### Films that contain germanium: band gap, ionisation energy and electron affinity

The table lists 8 films that contain germanium with their band gap, ionisation energy and electron affinity. I calculated all values with PBE in Quantum ESPRESSO. The geometries come from an earlier relaxation with PBEsol.

| crystal | crystal structure | film | band gap (eV) | ionisation energy (eV) | electron affinity (eV) |
|---|---|---|---|---|---|
| SiGe2Sn(11-20) | R3m | 4.1 Å, H-capped | 1.9 | 4.95 | 3.095 |
| SiGe(110) | zinc blende | 5.9 Å, H-capped | 1.5 | 4.72 | 3.180 |
| Si3GeSn2(100) | I-4m2 | 8.3 Å, H-capped | 0.9 | 4.50 | 3.613 |
| SiGeN2O(100) | – | 10 Å, N at the surface | 2.9 | 6.74 | 3.818 |
| Sc2GeTe3Se(100) | Imm2 | 8.6 Å | 0.4 | 4.55 | 4.165 |
| ZnGeN2(010) | Pna2_1 | 9.6 Å | 1.7 | 5.97 | 4.301 |
| SiGeO4(001) | P2_1/c | 9.4 Å | 2.7 | 7.13 | 4.468 |
| GeO2(0001) | P3_121 | 9.5 Å | 3.6 | 8.21 | 4.612 |

The electron affinity is largest for GeO2(0001) and smallest for SiGe2Sn(11-20), at 4.612 eV and 3.095 eV respectively. Crystals with a larger electron affinity mostly have a higher ionisation energy as well, though not in every case. Si3GeSn2(100) and SiGe2Sn(11-20) do not fit the tendency. With 3.613 eV against 3.095 eV, Si3GeSn2(100) has the larger electron affinity, while its ionisation energy of 4.50 eV is lower than the 4.95 eV of SiGe2Sn(11-20). The crystals that contain silicon, 5 in number, average 3.635 eV in electron affinity, while the rest average 4.359 eV.